### Computed volume per atom and density of crystals of two elements

For 17 crystals of two elements we calculated the volume per atom and density with CHGNet 0.3.0 in the chgnet package, and the results are gathered in the table below. The mean atomic mass in the table was not calculated but simply worked out from each formula.

| crystal | structure | mean atomic mass (u) | volume per atom (Å³) | density (g/cm³) |
|---|---|---|---|---|
| BeO | zinc blende | 12.5 | 7.006 | 3.0 |
| FeF3 | R-3c | 28.2 | 13.532 | 3.5 |
| GeS | rock salt | 52.3 | 19.924 | 4.4 |
| In2S3 | R-3 | 65.2 | 23.756 | 4.6 |
| Al3Ag | C2/m | 47.2 | 17.032 | 4.6 |
| Al2Te3 | R-3c | 87.4 | 27.973 | 5.2 |
| NbSi2 | P6_222 | 49.7 | 14.758 | 5.6 |
| AlAg | Cmmm | 67.4 | 17.130 | 6.5 |
| Gd2O3 | R-3c | 72.5 | 15.587 | 7.7 |
| HgO | zinc blende | 108.3 | 18.265 | 9.8 |
| InRh | CsCl type | 108.9 | 17.098 | 10.6 |
| WSn2 | P6_422 | 140.4 | 20.362 | 11.5 |
| RhRu2 | CdI2 type | 101.7 | 14.092 | 12.0 |
| PtRu2 | CdI2 type | 132.4 | 14.595 | 15.1 |
| PdPt | P4/mmm | 150.8 | 15.553 | 16.1 |
| Pt2Mo | Immm | 162.0 | 15.518 | 17.3 |
| MnPt3 | Cu3Au type | 160.0 | 15.234 | 17.4 |

There is a general tendency for the density to be higher in crystals whose mean atomic mass is higher, with some exceptions. One exception to this is In2S3, which has a higher mean atomic mass than NbSi2 (65.2 u against 49.7 u), yet its density of 4.6 g/cm³ is lower than the 5.6 g/cm³ of NbSi2. Density is the mean atomic mass divided by the volume per atom, so the lower density of In2S3 compared with NbSi2, despite its heavier atoms, comes down to space: 23.756 Å³ per atom for In2S3 against 14.758 Å³ for NbSi2.